**Lattice parameter a and Young's modulus across a set of crystals of space group Pm-3**

For this exercise we calculated the lattice parameter a and Young's modulus of 10 crystals of space group Pm-3 with PET-OMAD-S, using UPET, and collected the results in the table.

| crystal | a (Å) | Young's modulus (GPa) |
|---|---|---|
| GaMo6P | 4.8650 | 325.7 |
| GaMo6As | 4.9085 | 316.3 |
| GaMo6Sb | 4.9865 | 316.2 |
| GaMo6Bi | 5.0297 | 284.1 |
| Nb6AlP | 5.0732 | 171.2 |
| Nb6AlAs | 5.1206 | 168.9 |
| Ta6AlSb | 5.1976 | 209.0 |
| Ta6SnSb | 5.2459 | 203.7 |
| Nb6SnSb | 5.2489 | 178.8 |
| Nb6BiSb | 5.2751 | 193.4 |

Compare the lattice parameter a with the Young's modulus: where the first is larger, the second is usually lower. Compare Ta6SnSb with Nb6AlP. Although Ta6SnSb has the larger lattice parameter a of the two (5.2459 Å against 5.0732 Å), its Young's modulus of 203.7 GPa is higher than the 171.2 GPa of Nb6AlP. Consider GaMo6P 4.8650 Å, GaMo6As 4.9085 Å, GaMo6Sb 4.9865 Å, GaMo6Bi 5.0297 Å. Only one element changes, down a group, and the lattice parameter a goes up at every step. The lattice parameter a ranges from 4.8650 Å for GaMo6P to 5.2751 Å for Nb6BiSb.